Below are the band gap and volume per atom of 6 crystals of space group Fmm2 that contain germanium. All values come from calculations with PBEsol in CP2K 2026.2.

\begin{tabular}{lrr}
\hline
crystal & band gap (eV) & volume per atom (Å³) \\
\hline
Li6Zn2Pt6GeSn & 0.000 & 14.497 \\
SrCuGe3 & 0.000 & 20.331 \\
La3GeN3O2 & 1.834 & 14.733 \\
Lu3GeN3O2 & 2.467 & 11.806 \\
Y3GeN3O2 & 2.226 & 12.491 \\
BaCuGe3 & 0.000 & 21.503 \\
\hline
\end{tabular}

Li6Zn2Pt6GeSn and La3GeN3O2 almost share a volume per atom (14.497 Å³, 14.733 Å³), while their band gap values, 0.000 eV and 1.834 eV, lie clearly apart. The band gap mostly runs against the volume per atom: crystals with a larger volume per atom generally show a smaller band gap. The trend does not hold for La3GeN3O2 and Li6Zn2Pt6GeSn. Although La3GeN3O2 has the larger volume per atom, 14.733 Å³ compared with 14.497 Å³, its band gap of 1.834 eV is larger than that of Li6Zn2Pt6GeSn, 0.000 eV. A mean band gap of 2.176 eV is found for the 3 crystals that contain oxygen, against 0.000 eV for the remaining ones.